# Computed shear modulus and minimum optical phonon frequency for crystals of space group P1

We calculated the shear modulus and minimum optical phonon frequency of 7 crystals of space group P1 with PET-MAD-S 1.6 as implemented in UPET, and the table that follows reports the values obtained.

| crystal | shear modulus (GPa) | min. optical phonon at Γ (cm⁻¹) |
|---|---|---|
| Si10Ge5C | 58 | 88.15 |
| Zn2Si2SbAsP2 | 45 | 81.51 |
| Zn2Ge2SbAsP2 | 40 | 77.11 |
| Zn2Sn2SbAsP2 | 33 | 70.11 |
| Zn2Pb2SbAsP2 | 27 | 52.98 |
| ZnAg2GeTe2Se2 | 15 | 27.15 |
| Li2ZnGeTe2Se2 | 15 | 52.18 |

The series Zn2Si2SbAsP2 45 GPa, Zn2Ge2SbAsP2 40 GPa, Zn2Sn2SbAsP2 33 GPa, Zn2Pb2SbAsP2 27 GPa differs only in one element, which moves down a group of the periodic table, and the shear modulus drops with every step. A general tendency emerges from the data, in that a higher minimum optical phonon frequency is usually found in crystals with a higher shear modulus.